Crystals that contain sulfur, calculated effective electron mass and band gap

This table holds calculated effective electron mass and band gap for 8 crystals that contain sulfur. The method was PBE, and the program was VASP 6.6.1.

<table>
<tr><th>crystal</th><th>electron mass (mₑ)</th><th>band gap (eV)</th></tr>
<tr><td>HfSeS (R3m)</td><td>0.27</td><td>0.3</td></tr>
<tr><td>Cd3Sn3Se5S (P3m1)</td><td>0.73</td><td>0.6</td></tr>
<tr><td>Pb5Te2SeS2 (I4mm)</td><td>1.46</td><td>0.7</td></tr>
<tr><td>Cd3SnSe2S2 (P3m1)</td><td>0.23</td><td>0.9</td></tr>
<tr><td>Zn4PbS5 (I-4m2)</td><td>0.72</td><td>1.3</td></tr>
<tr><td>Zn4CdS5 (R3m)</td><td>0.16</td><td>1.5</td></tr>
<tr><td>MnSO4 (Cmcm)</td><td>1.96</td><td>1.5</td></tr>
<tr><td>LiGaS2 (I-42d)</td><td>0.36</td><td>2.8</td></tr>
</table>

The band gap is largest for LiGaS2 and smallest for HfSeS. The two values are 2.8 eV and 0.3 eV. The band gap and the effective electron mass show no clear relation in this table.